Calculated values: minimum direct gaps of crystals of space group Imm2 that contain selenium

The table lists the calculated minimum direct gaps of 7 crystals of space group Imm2 that contain selenium, obtained with WC in GPAW 26.7.0. Structural relaxation was carried out beforehand with r2SCAN. Mean atomic masses are obtained from the formulas alone and are not results of the calculations.

```
crystal,mean atomic mass (u),minimum direct gap (eV)
SnPb2Te2Se,145,0.227
Cd3TeSeS,96,0.360
Cd3Te2Se,112,0.410
In2Se2S,84,0.685
Zn3Te2Se,88,0.962
Ga2Se2S,66,1.254
Al2Se2S,49,2.187
```

Among these crystals, Al2Se2S has the largest minimum direct gap, at 2.187 eV, and SnPb2Te2Se the smallest minimum direct gap, at 0.227 eV. Crystals with a higher mean atomic mass tend to have a smaller minimum direct gap.

Against this tendency, Cd3Te2Se has a higher mean atomic mass than Cd3TeSeS (112 u and 96 u) and still a larger minimum direct gap (0.410 eV and 0.360 eV). For Al2Se2S 2.187 eV, Ga2Se2S 1.254 eV, In2Se2S 0.685 eV, where only one element changes down a group, each step decreases the minimum direct gap.